Calculated formation energy, mean nearest-neighbour distance and density for crystals that contain selenium

The table lists formation energy, mean nearest-neighbour distance and density for 20 crystals that contain selenium. All values were calculated with PET-OMat-S in UPET.

| crystal | structure | formation energy (eV/atom) | mean nearest-neighbour distance (Å) | density (g/cm³) |
|---|---|---|---|---|
| Hg4SnTeSe4 | R3m | -0.1065 | 2.91 | 8.693 |
| Pb4TeSe3 | C2/m | -0.5229 | 3.13 | 7.913 |
| InBiSe2 | R-3m | -0.3939 | 3.05 | 6.776 |
| GaCuSe2 | P4/mmm | -0.2259 | 2.64 | 6.450 |
| GaGeBiSe4 | I-4m2 | -0.1911 | 2.74 | 6.238 |
| HfSnSe4 | Cmmm | -0.6633 | 2.67 | 6.164 |
| Cd3Te2Se | C222 | -0.4063 | 2.81 | 6.127 |
| GePbSb2TeSe4 | Cm | -0.2451 | 2.70 | 5.886 |
| Sn2SeS | R-3m | -0.4285 | 2.96 | 5.487 |
| CaScBiTe2Se2 | P2/m | -1.1030 | 2.85 | 5.462 |
| Mg2Ge2Te3Se | P4/mmm | -0.4977 | 2.87 | 5.296 |
| Mn2SeS | C2/m | -0.4340 | 2.57 | 5.223 |
| AlInAg2Se4 | P2_1 | -0.4502 | 2.49 | 5.079 |
| Cd5TeSeS3 | R3m | -0.5774 | 2.62 | 4.993 |
| Cs2Ni3Se4 | Fmmm | -0.6591 | 2.63 | 4.976 |
| Y2Se3 | Immm | -1.9031 | 2.86 | 4.647 |
| Mg6CdTe4Se3 | R3m | -0.9532 | 2.70 | 3.796 |
| NaGaSe2 | I-42d | -0.8597 | 2.56 | 3.761 |
| Mg4Zn4Se3S5 | R3m | -1.0387 | 2.42 | 3.418 |
| Mg8Se3S5 | P3m1 | -1.3495 | 2.49 | 2.507 |

Where the formation energy is higher, the density is usually higher too. One exception involves GePbSb2TeSe4 and Pb4TeSe3. Of the two, GePbSb2TeSe4 has the higher formation energy, -0.2451 eV/atom to -0.5229 eV/atom. Its density, at 5.886 g/cm³, is lower than the 7.913 g/cm³ of Pb4TeSe3. Hg4SnTeSe4 has the highest formation energy in the table, at -0.1065 eV/atom. Y2Se3 has the lowest, at -1.9031 eV/atom.